The table below lists the change in volume per atom and distance to the site's neighbours of 8 point defects in crystals that contain chromium, which I calculated with PET-OMat-S in UPET.

```
crystal    crystal structure                      defect  change in volume (%)  mean distance to neighbours (Å)
NaCrO2                  C2/m  Cd-doped, cell of 32 atoms                   0.8                             2.36
NbCrO4                 I-4m2                        5% N                   0.1                             1.97
TiCrN2                P4/mmm  Fe-doped, cell of 32 atoms                   0.1                             2.13
Hf2CrN3                P-3m1                    12.5% Zr                   0.3                             2.28
Ti2CrN3                 Immm                      25% Bi                  15.6                             2.39
Cr3Si                  Pm-3n  Ga-doped, cell of 32 atoms                   0.8                             2.56
HfTaCr4N6               P3m1                    8.33% Ru                   0.7                             2.24
CrWB8                   C2/m                     4.17% C                  −0.6                             1.75
```

The distance to the site's neighbours and the change in volume per atom mostly rise together in this table: a larger distance to the site's neighbours usually goes with a larger change in volume per atom. For Hf2CrN3 with 12.5% Zr and HfTaCr4N6 with 8.33% Ru, the trend is reversed: Hf2CrN3 with 12.5% Zr has the larger distance to the site's neighbours of the two (2.28 Å and 2.24 Å), but the change in volume per atom of Hf2CrN3 with 12.5% Zr (0.3 %) is smaller than that of HfTaCr4N6 with 8.33% Ru (0.7 %). I obtain the largest distance to the site's neighbours for Ga-doped Cr3Si, with 2.56 Å, and the smallest for CrWB8 with 4.17% C, with 1.75 Å.